## Table of lattice parameter a and formation energy for crystals of space group P4/nmm that contain nitrogen

For 12 crystals of space group P4/nmm that contain nitrogen, the table gives the lattice parameter a and formation energy as calculated with PET-MAD-S 1.6 in UPET.

| crystal | a (Å) | formation energy (eV/atom) |
|---|---|---|
| YN | 4.249 | -1.494 |
| ThNCl | 4.057 | -2.481 |
| ZrHfN2 | 3.227 | -1.949 |
| ScHfN2 | 3.187 | -2.122 |
| GaInN2 | 3.175 | -0.010 |
| HfTaN2 | 3.142 | -1.473 |
| InAlN2 | 3.115 | -0.540 |
| TiInN2 | 3.108 | -0.819 |
| TiWN | 3.010 | -0.379 |
| NbAlN | 2.924 | -0.701 |
| TiSiN2 | 2.896 | -1.052 |
| AlMoN | 2.846 | -0.257 |

In most cases, a higher formation energy goes together with a smaller lattice parameter a. The tendency does not hold for GaInN2 and TiSiN2. With -0.010 eV/atom against -1.052 eV/atom, GaInN2 has the higher formation energy, yet its lattice parameter a (3.175 Å) is larger than that of TiSiN2 (2.896 Å). The table places YN at one end of the lattice parameter a range, with 4.249 Å, and AlMoN at the other, with 2.846 Å.